The table below lists the density, formation energy and mean nearest-neighbour distance of 12 crystals of space group P-6m2, all calculated with SevenNet-l3i5 in SevenNet.

| crystal | density (g/cm³) | formation energy (eV/atom) | mean nearest-neighbour distance (Å) |
|---|---|---|---|
| RbSrCO3F | 3.5 | −2.456 | 1.8667 |
| Mg2ZnO3 | 3.9 | −2.232 | 2.0288 |
| LiNbO2 | 5.3 | −1.847 | 2.0848 |
| Na2LiSbO4 | 3.7 | −1.315 | 2.0776 |
| Mg3CdS4 | 2.9 | −1.166 | 2.5071 |
| SrPt2PbO6 | 8.6 | −0.980 | 2.2067 |
| Ti2TaC3 | 6.9 | −0.652 | 2.1076 |
| Ni8SiGe3 | 8.5 | −0.360 | 2.3715 |
| Ni4Si3Ge3 | 6.4 | −0.302 | 2.3658 |
| NbAlWC | 9.2 | −0.285 | 2.3232 |
| NbVC2 | 5.7 | −0.247 | 2.0982 |
| MgAg4Ge | 8.0 | −0.008 | 2.7536 |

Most of the time, the crystals whose mean nearest-neighbour distance is larger are also the ones whose formation energy is higher. Mg3CdS4 and NbVC2 depart from this pattern. The mean nearest-neighbour distance is larger for Mg3CdS4 (2.5071 Å) than for NbVC2 (2.0982 Å), yet the formation energy of Mg3CdS4, at −1.166 eV/atom, is lower than the −0.247 eV/atom found for NbVC2. Although Na2LiSbO4 and NbVC2 are very close in mean nearest-neighbour distance, at 2.0776 Å and 2.0982 Å, their formation energies of −1.315 eV/atom and −0.247 eV/atom are far apart. The highest formation energy we found belongs to MgAg4Ge, at −0.008 eV/atom. The lowest belongs to RbSrCO3F, at −2.456 eV/atom.